**Point defects in crystals that contain molybdenum: calculated outward shift of the neighbours and maximum shift of a host atom**

Below are 9 point defects in crystals that contain molybdenum. For each one, VASP 6.6.1 calculations at the PBE level give the outward shift of the neighbours and maximum shift of a host atom shown.

\begin{tabular}{lrrrr}
\hline
crystal & crystal structure & defect & mean outward shift of neighbours (Å) & max. shift of a host atom (Å) \\
\hline
Al12Mo & Im-3 & Al vacancy, cell of 25 atoms & -0.03 & 0.25 \\
ReMo & R-3m & Re-on-Mo antisite, cell of 32 atoms & -0.02 & 0.02 \\
NbWMoSi6 & Imm2 & Si vacancy (next to 2 Mo, 2 Nb, 5 Si and 1 W), cell of 26 atoms & 0.00 & 0.11 \\
W3MoN4 & P3m1 & W vacancy (site 3 of 3), cell of 31 atoms & 0.00 & 0.17 \\
MoSiGe & I4mm & Mo-on-Si antisite, cell of 27 atoms & 0.01 & 0.02 \\
MoSi2 & Fmmm & Si-on-Mo antisite, +0.75\% biaxial strain in the (110) plane, cell of 27 atoms & 0.04 & 0.06 \\
TiMo3N4 & P-6m2 & Mo vacancy (site 1 of 2), +1.5\% biaxial strain in the (0001) plane, cell of 31 atoms & 0.05 & 0.18 \\
TiMoN2 & P-6m2 & Ti vacancy, cell of 35 atoms & 0.08 & 0.09 \\
IrRuMo2O8 & Cmmm & Mo vacancy, cell of 23 atoms & 0.15 & 0.37 \\
\hline
\end{tabular}

In this table the maximum shift of a host atom does not follow the outward shift of the neighbours in any clear way.